**Table of density and mean nearest-neighbour distance for crystals that contain zinc**

This table contains 13 crystals that contain zinc with their density and mean nearest-neighbour distance, calculated with PET-MAD-S 1.6+D3(BJ) in UPET 0.3.1. Mean atomic masses are obtained from the formulas and are independent of the calculations.

```
crystal,structure,mean atomic mass (u),density (g/cm³),mean nearest-neighbour distance (Å)
ZnF2,rutile,34.5,5.0,2.01
Mg3ZnO4,R-3m,25.3,4.5,2.10
Ba2ZnWO6,Fm-3m,62.0,7.8,2.13
ZnO,P6_3mc,40.7,5.8,1.96
ZnCdBr2Cl2,Cm,68.1,4.5,2.55
ZnHgTeSe,Pmm2,118.1,6.9,2.57
Zn3CdBr2Cl6,P3m1,56.8,4.1,2.53
ZnIn2S4,P6_3mc,60.5,4.4,2.43
Ca4ZnO5,I4/mmm,30.6,3.9,2.24
Zn4SnSe2S3,R3m,63.4,4.6,2.40
Cu2ZnSnSe4,I-42m,78.4,5.7,2.43
ZnCd2Te3,I-4m2,112.2,5.8,2.73
ZnGaPS,R3m,49.5,4.2,2.32
```

Crystals with a larger mean nearest-neighbour distance tend to have a higher mean atomic mass. Zn3CdBr2Cl6 departs from the tendency relative to Zn4SnSe2S3: mean nearest-neighbour distance 2.53 Å against 2.40 Å, mean atomic mass 56.8 u against 63.4 u. Its mean atomic mass is thus lower although its mean nearest-neighbour distance is larger. Mean nearest-neighbour distance is almost equal for ZnCdBr2Cl2 (2.55 Å) and ZnHgTeSe (2.57 Å), whereas mean atomic mass is 68.1 u and 118.1 u respectively.

Not all of these crystals are necessarily makeable. The calculations do not address this, and some crystals exist only on paper.